# Crystals of space group Fmm2: density, lattice parameter b, band gap and volume per atom

The table below gives the density, lattice parameter b, band gap and volume per atom of 8 crystals of space group Fmm2, calculated with PBEsol in the unnamed code. The calculations do not indicate whether all the crystals can be prepared, and some have so far existed only on paper.

```json
[
  {"crystal": "Ca2Ti2S5O", "density (g/cm³)": 3.241, "b (Å)": 9.6222, "band gap (eV)": 0.000, "volume per atom (Å³)": 18.043},
  {"crystal": "Ba2CaTi4PbO12", "density (g/cm³)": 6.118, "b (Å)": 11.1743, "band gap (eV)": 2.239, "volume per atom (Å³)": 12.288},
  {"crystal": "Ca2Ti2SO5", "density (g/cm³)": 3.483, "b (Å)": 8.5104, "band gap (eV)": 2.285, "volume per atom (Å³)": 13.726},
  {"crystal": "CuAg6Pd5Sn4", "density (g/cm³)": 10.721, "b (Å)": 11.6762, "band gap (eV)": 0.000, "volume per atom (Å³)": 16.628},
  {"crystal": "Ca2Zr2S3O3", "density (g/cm³)": 3.827, "b (Å)": 10.2207, "band gap (eV)": 1.295, "volume per atom (Å³)": 17.651},
  {"crystal": "Ca2Ti2S3O3", "density (g/cm³)": 3.412, "b (Å)": 9.8492, "band gap (eV)": 0.438, "volume per atom (Å³)": 15.577},
  {"crystal": "Ca2V2S3O3", "density (g/cm³)": 3.662, "b (Å)": 9.7442, "band gap (eV)": 0.000, "volume per atom (Å³)": 14.793},
  {"crystal": "Ca2Hf2S3O3", "density (g/cm³)": 5.556, "b (Å)": 10.1289, "band gap (eV)": 1.561, "volume per atom (Å³)": 17.372}
]
```

Where the lattice parameter b is larger, the density is generally higher too. Ca2Ti2S5O is an exception: its lattice parameter b is larger than that of Ca2Ti2SO5 (9.6222 Å against 8.5104 Å), yet its density is lower (3.241 g/cm³ against 3.483 g/cm³). Replacing one element by the next in its group does not move the lattice parameter b consistently one way: Ca2Ti2S3O3 9.8492 Å, Ca2Zr2S3O3 10.2207 Å, Ca2Hf2S3O3 10.1289 Å. The lattice parameter b ranges from 8.5104 Å for Ca2Ti2SO5 to 11.6762 Å for CuAg6Pd5Sn4.